Crystals that contain aluminium compared by maximum atomic spin moment, density of states near the Fermi level and degree of spin polarisation near the Fermi level

Using CP2K at the LDA level, we computed the maximum atomic spin moment, density of states near the Fermi level and degree of spin polarisation near the Fermi level of 6 crystals that contain aluminium. The table collects these results. The structures used here were not relaxed with the same method: they had been relaxed with r2SCAN beforehand.

| crystal | max. spin moment of an atom (μB) | DOS within 0.2 eV of the Fermi level (states/eV per atom) | degree of spin polarisation (%) |
|---|---|---|---|
| AlCo (Pnma) | 0.31 | 0.97 | 21.59 |
| TiAlAg2 (P4/mmm) | 0.66 | 0.76 | 3.71 |
| TiAlO3 (R3c) | 1.03 | 0.57 | 98.33 |
| AlFe3C (Pm-3m) | 1.23 | 1.01 | 50.59 |
| Al3Fe4 (I4/mmm) | 2.37 | 0.54 | 10.24 |
| Mn3AlC (Pm-3m) | 2.41 | 1.10 | 32.48 |

The degree of spin polarisation near the Fermi level does not follow the maximum atomic spin moment in any recognisable way in this set. The maximum atomic spin moment ranges from 0.31 μB for AlCo to 2.41 μB for Mn3AlC.